The following table gives distance to the site's neighbours, change in volume per atom and substitution energy for 9 germanium-doped crystals that contain nitrogen. The values were obtained with MACE-MPA-0+D3(BJ), as implemented in MACE 0.3.16.

```
crystal   crystal structure                      defect  mean distance to neighbours (Å)  change in volume (%)  substitution energy (eV)
AlGaInN3                 Cm  Ge-doped, cell of 36 atoms                             1.88                 -1.69                    -0.964
GaInN2                  R3m  Ge-doped, cell of 28 atoms                             1.92                 -0.21                     0.693
Ga6AsN5                P31m  Ge-doped, cell of 36 atoms                             1.92                  0.18                     0.971
Zn2GaNO2             Cmc2_1  Ge-doped, cell of 36 atoms                             1.85                  0.38                     1.180
AlBN2                  P3m1  Ge-doped, cell of 36 atoms                             1.82                  3.35                     1.523
Hf3Si3N8                 R3  Ge-doped, cell of 28 atoms                             2.14                  4.02                     3.881
In3P2N                   Pm  Ge-doped, cell of 24 atoms                             2.56                  5.28                     0.528
Ca2NCl                 R-3m  Ge-doped, cell of 28 atoms                             2.72                  6.22                     3.406
Al3NO3                 R-3m  Ge-doped, cell of 28 atoms                             2.29                  9.26                     9.743
```

Ge-doped Al3NO3 shows the highest substitution energy in the table, 9.743 eV, while Ge-doped AlGaInN3 shows the lowest, -0.964 eV. In general, the change in volume per atom is larger where the substitution energy is higher. Ge-doped Zn2GaNO2 and Ge-doped In3P2N run against this tendency. The substitution energy is 1.180 eV for Ge-doped Zn2GaNO2 and 0.528 eV for Ge-doped In3P2N, but the change in volume per atom of Ge-doped Zn2GaNO2, 0.38 %, is smaller than that of Ge-doped In3P2N, 5.28 %. A mean substitution energy of 0.086 eV is found for the 3 crystals that contain indium, against 3.451 eV for the remaining ones.

Energies of the neutral defects are referenced to the pure elements, with which atoms are exchanged.